## Data on density, density of states near the Fermi level and mean nearest-neighbour distance for crystals of three elements

Calculations with PBE in GPAW supplied the density, density of states near the Fermi level and mean nearest-neighbour distance shown here for 10 crystals of three elements. Only the formula is needed for the mean atomic mass, so it is not a result of the calculations.

```
crystal       structure  density (g/cm³)  DOS within 0.2 eV of the Fermi level (states/eV per atom)  mean nearest-neighbour distance (Å)  mean atomic mass (u)
CaNi2Si2         I4/mmm              4.6                                                       0.59                                2.470                  42.7
CaFe2P2          I4/mmm              4.8                                                       0.43                                2.379                  42.7
MoSiC2             P3m1              5.3                                                       0.45                                1.926                  37.0
Cu3AsSe4          I-42m              5.4                                                       0.39                                2.424                  72.7
SrAg2Si2         I4/mmm              5.8                                                       0.30                                2.665                  71.9
Fe4Si3Sn             R3              7.0                                                       0.84                                2.352                  53.3
CoPdSi     half-Heusler              7.7                                                       0.63                                2.387                  64.5
LiAu2Sb2         I4/mmm              8.3                                                       0.27                                2.953                 128.9
Nb2Co3Mo3          Amm2              9.3                                                       1.29                                2.583                  81.3
Cu3Pd3Sn2           R3m              9.9                                                       0.34                                2.640                  93.4
```

In general, a higher mean atomic mass goes with a larger mean nearest-neighbour distance in this table. CoPdSi and CaNi2Si2 run against this tendency: CoPdSi has the higher mean atomic mass of the two (64.5 u against 42.7 u), yet its mean nearest-neighbour distance is smaller (2.387 Å against 2.470 Å).